## How crystals that contain fluorine differ in density, formation energy and volume per atom

Here are 11 crystals that contain fluorine, with their density, formation energy and volume per atom as calculated with PBE+D3(BJ) using ABINIT. Mean atomic mass comes straight from the formula rather than from the calculations.

<table>
<tr><th>crystal</th><th>density (g/cm³)</th><th>formation energy (eV/atom)</th><th>volume per atom (Å³)</th><th>mean atomic mass (u)</th></tr>
<tr><td>HgF2 (rutile)</td><td>7.55</td><td>-1.3870</td><td>17.496</td><td>79.5</td></tr>
<tr><td>AlAg2F5 (P4/mmm)</td><td>4.86</td><td>-2.1568</td><td>14.415</td><td>42.2</td></tr>
<tr><td>Cs2PbF6 (Fm-3m)</td><td>4.76</td><td>-2.4412</td><td>22.748</td><td>65.2</td></tr>
<tr><td>RbF (zinc blende)</td><td>2.84</td><td>-2.6234</td><td>30.507</td><td>52.2</td></tr>
<tr><td>RbF (CsCl type)</td><td>4.34</td><td>-2.6587</td><td>19.967</td><td>52.2</td></tr>
<tr><td>KAlAgF5 (Pmmm)</td><td>3.61</td><td>-2.7147</td><td>15.466</td><td>33.6</td></tr>
<tr><td>RbF (rock salt)</td><td>3.76</td><td>-2.7341</td><td>23.038</td><td>52.2</td></tr>
<tr><td>Cs2GeF6 (Fm-3m)</td><td>4.01</td><td>-2.8007</td><td>20.834</td><td>50.3</td></tr>
<tr><td>Cs2SiF6 (Fm-3m)</td><td>3.75</td><td>-3.2053</td><td>20.042</td><td>45.3</td></tr>
<tr><td>K2AlF5 (P4/mmm)</td><td>2.50</td><td>-3.2717</td><td>16.587</td><td>25.0</td></tr>
<tr><td>MgF2 (rutile)</td><td>3.09</td><td>-3.5553</td><td>11.151</td><td>20.8</td></tr>
</table>

Looking at formation energy alone, HgF2 leads with -1.3870 eV/atom, and MgF2 trails with -3.5553 eV/atom. Where the density is higher, the formation energy is mostly higher too. The tendency has exceptions, among them Cs2GeF6 and RbF (zinc blende). Although the density of Cs2GeF6 is higher, at 4.01 g/cm³ against 2.84 g/cm³, its formation energy is lower: -2.8007 eV/atom against -2.6234 eV/atom.